Calculated density of states near the Fermi level and volume per atom of crystals that contain mercury

Here we collect 13 crystals that contain mercury together with their density of states near the Fermi level and volume per atom. Every value was calculated with LDA, using GPAW 26.7.0.

\begin{tabular}{lrr}
\hline
crystal & DOS within 0.2 eV of the Fermi level (states/eV per atom) & volume per atom (Å³) \\
\hline
SrHg (CsCl type) & 0.6 & 28.8 \\
Hg2AsI (R3m) & 0.1 & 31.9 \\
BaHg (CsCl type) & 0.7 & 33.0 \\
Hg2PCl (P3m1) & 0.2 & 26.7 \\
Hg2H (CdI2 type) & 0.2 & 16.4 \\
BaHgBi (P-6m2) & 0.9 & 33.6 \\
Hg2Ir (P4/mmm) & 0.4 & 20.5 \\
HgSe (I4/mmm) & 0.5 & 22.4 \\
Hg2TeS (R-3m) & 0.5 & 23.0 \\
CuHgO2 (P3m1) & 0.8 & 13.2 \\
Hg2Pt (P4/mmm) & 0.3 & 21.2 \\
HgPt3 (Cu3Au type) & 0.9 & 15.7 \\
NaHg2 (P6/mmm) & 0.3 & 22.0 \\
\hline
\end{tabular}

The volume per atom ranges from 13.2 Å³ for CuHgO2 up to 33.6 Å³ for BaHgBi. Knowing the density of states near the Fermi level of a crystal in this table tells us little about its volume per atom.